# Computed formation energies of crystals that contain tungsten

This table holds calculated values, not measured ones: the formation energies of 14 crystals that contain tungsten, obtained with PBEsol in Quantum ESPRESSO. The mean atomic mass is given by the formula and does not depend on the calculations.

```
crystal,mean atomic mass (u),formation energy (eV/atom)
Li2TiWO6 (P4/mmm),34.2,-2.40
W2MoO9 (P4/mmm),50.6,-2.08
W2MoN3 (R3),84.3,-0.26
W5SiB2 (I4/mcm),121.1,-0.32
ZrWO4 (P4/mmm),56.5,-2.47
Ti3WC4 (R-3m),46.9,-0.73
Ga5W2 (P4/mbm),102.3,0.01
AlWMoC (P3m1),79.7,-0.09
TiNbW2O8 (Pmmm),53.0,-2.37
TaWMoN3 (P-6),83.8,-0.58
TiW3Ge8 (Pm),98.4,-0.13
ZrCuWO6 (P4_2nm),48.3,-2.19
WMoO5 (Pmc2_1),51.4,-1.92
VMn4Cr2W (R-3m),69.8,-0.02
```

The highest formation energy in the table belongs to Ga5W2, at 0.01 eV/atom, and the lowest to ZrWO4, at -2.47 eV/atom. On the whole, the formation energy is higher where the mean atomic mass is higher, though not in every case. The tendency does not hold for ZrWO4 and Ti3WC4. The mean atomic mass of ZrWO4 is 56.5 u and that of Ti3WC4 is 46.9 u, but the formation energy of ZrWO4, -2.47 eV/atom, is lower than the -0.73 eV/atom of Ti3WC4. Averaged over the 6 crystals that contain oxygen, the formation energy is -2.24 eV/atom, compared with -0.27 eV/atom for the remaining crystals.

Keep in mind that some of these crystals exist only on paper, and that these calculations do not show whether all of them can be made.